**Crystals of three elements: minimum direct gap and formation energy**

This table summarizes calculated values of minimum direct gap and formation energy for 17 crystals of three elements. Each value comes from PBEsol, as implemented in GPAW 26.7.0.

```json
[
  {"crystal": "GaInS3", "structure": "Cc", "minimum direct gap (eV)": 1.22, "formation energy (eV/atom)": -0.613},
  {"crystal": "NaAuTe4", "structure": "P2/c", "minimum direct gap (eV)": 0.48, "formation energy (eV/atom)": -0.226},
  {"crystal": "TiCdP2", "structure": "R3m", "minimum direct gap (eV)": 1.04, "formation energy (eV/atom)": -0.212},
  {"crystal": "ScAgS2", "structure": "R-3m", "minimum direct gap (eV)": 1.56, "formation energy (eV/atom)": -1.219},
  {"crystal": "Si3Ge5Sn2", "structure": "Imm2", "minimum direct gap (eV)": 0.31, "formation energy (eV/atom)": 0.050},
  {"crystal": "Ag2SnBr6", "structure": "Fm-3m", "minimum direct gap (eV)": 0.49, "formation energy (eV/atom)": -0.322},
  {"crystal": "RbK2Cl3", "structure": "Immm", "minimum direct gap (eV)": 5.04, "formation energy (eV/atom)": -1.998},
  {"crystal": "Mg4HgTe5", "structure": "I-4", "minimum direct gap (eV)": 1.68, "formation energy (eV/atom)": -0.683},
  {"crystal": "SrCaO2", "structure": "Pnma", "minimum direct gap (eV)": 3.12, "formation energy (eV/atom)": -2.800},
  {"crystal": "NaYO2", "structure": "R-3m", "minimum direct gap (eV)": 4.41, "formation energy (eV/atom)": -2.871},
  {"crystal": "ZrTi2O6", "structure": "C222", "minimum direct gap (eV)": 3.84, "formation energy (eV/atom)": -3.047},
  {"crystal": "Mg3TeSe2", "structure": "P6_3mc", "minimum direct gap (eV)": 1.68, "formation energy (eV/atom)": -1.068},
  {"crystal": "Al4GaAs5", "structure": "I-4", "minimum direct gap (eV)": 1.59, "formation energy (eV/atom)": -0.406},
  {"crystal": "TiGe3O8", "structure": "C2/m", "minimum direct gap (eV)": 1.92, "formation energy (eV/atom)": -2.071},
  {"crystal": "Mg2SiO4", "structure": "Pbam", "minimum direct gap (eV)": 4.59, "formation energy (eV/atom)": -2.738},
  {"crystal": "LiScTe2", "structure": "R3m", "minimum direct gap (eV)": 1.81, "formation energy (eV/atom)": -0.886},
  {"crystal": "Na5AgTe3", "structure": "P-62m", "minimum direct gap (eV)": 0.67, "formation energy (eV/atom)": -0.627}
]
```

At one end of the range stands Si3Ge5Sn2, with a formation energy of 0.050 eV/atom, and at the other ZrTi2O6, with -3.047 eV/atom. Crystals with a higher formation energy tend to have a smaller minimum direct gap. An example of an exception is provided by RbK2Cl3 and SrCaO2. The formation energy is higher for RbK2Cl3 (-1.998 eV/atom) than for SrCaO2 (-2.800 eV/atom), but the minimum direct gap is larger for RbK2Cl3, at 5.04 eV against 3.12 eV.